## Elastic constant C13, Young's modulus and maximum zone-centre phonon frequency without LO shift for a set of crystals of space group P4mm

For 14 crystals of space group P4mm, we calculated the elastic constant C13, Young's modulus and maximum zone-centre phonon frequency without LO shift with PBEsol in GPAW 26.7.0, and the results are collected in the table below.

```
crystal     C13 (GPa)  Young's modulus (GPa)  max. phonon at Γ, no LO shift (cm⁻¹)
WMoSi2Ge2          98                  398.0                                377.92
NaLiAg2Se2         33                   40.4                                211.87
TiWGe2            121                  241.4                                333.32
Na2Mg2SbP          19                   49.1                                316.65
TiWSi2Ge2          89                  316.5                                337.58
MoTeO6             43                  275.4                                949.77
TiNbAlW           125                  200.7                                311.51
Ba2TiPbO6          74                  189.6                                714.10
NaLiCu2Se2         27                   48.3                                219.73
MnCr3AlGa         148                  303.1                                408.11
NbAlCoRu          159                  212.9                                380.89
Na2Ag2TeSe         28                   39.8                                165.85
K2Mg2SbP           16                   44.9                                302.29
Na2Zn2SeC           0                   54.7                                485.43
```

The Young's modulus ranges from 39.8 GPa for Na2Ag2TeSe to 398.0 GPa for WMoSi2Ge2. Crystals with a higher elastic constant C13 tend to have a higher Young's modulus as well.

For NaLiAg2Se2 and Na2Zn2SeC, the trend does not hold: the elastic constant C13 is 33 GPa for NaLiAg2Se2 and 0 GPa for Na2Zn2SeC, whereas the Young's modulus is 40.4 GPa and 54.7 GPa, respectively, so the Young's modulus of NaLiAg2Se2 is lower. Likewise, NbAlCoRu shows a higher elastic constant C13 than WMoSi2Ge2 (159 GPa and 98 GPa, respectively) but a Young's modulus that is lower (212.9 GPa against 398.0 GPa). Averaged over the 5 crystals that contain sodium, the Young's modulus is 46.5 GPa. The remaining ones average 242.5 GPa.